Values of minimum direct gap and bulk modulus in crystals that contain zirconium

The table below lists the minimum direct gap and bulk modulus of 9 crystals that contain zirconium, all calculated with PBEsol in GPAW.

| crystal | minimum direct gap (eV) | bulk modulus (GPa) |
|---|---|---|
| ZrHfO4 (R-3m) | 3.62 | 263.2 |
| BaZrO3 (cubic perovskite) | 3.33 | 163.2 |
| SrZrO3 (cubic perovskite) | 3.56 | 164.8 |
| ZrHfTiSiO8 (P2) | 2.67 | 196.3 |
| ZrSeO (P4/nmm) | 0.42 | 160.2 |
| ZrO2 (P4_2/mnm) | 3.61 | 210.4 |
| BaSrZrTiO6 (F-43m) | 2.39 | 173.4 |
| Zr2GeSnO8 (Cmm2) | 2.51 | 210.7 |
| ZrSnSe4 (I-4) | 1.07 | 14.1 |

On the whole, the bulk modulus goes up with the minimum direct gap: where the minimum direct gap is larger, the bulk modulus is mostly higher too. The tendency does not hold for SrZrO3 and Zr2GeSnO8. Although SrZrO3 has a larger minimum direct gap (3.56 eV against 2.51 eV), its bulk modulus (164.8 GPa) is lower than that of Zr2GeSnO8 (210.7 GPa). ZrHfO4 has the highest bulk modulus in the table, at 263.2 GPa. The lowest bulk modulus belongs to ZrSnSe4, at 14.1 GPa.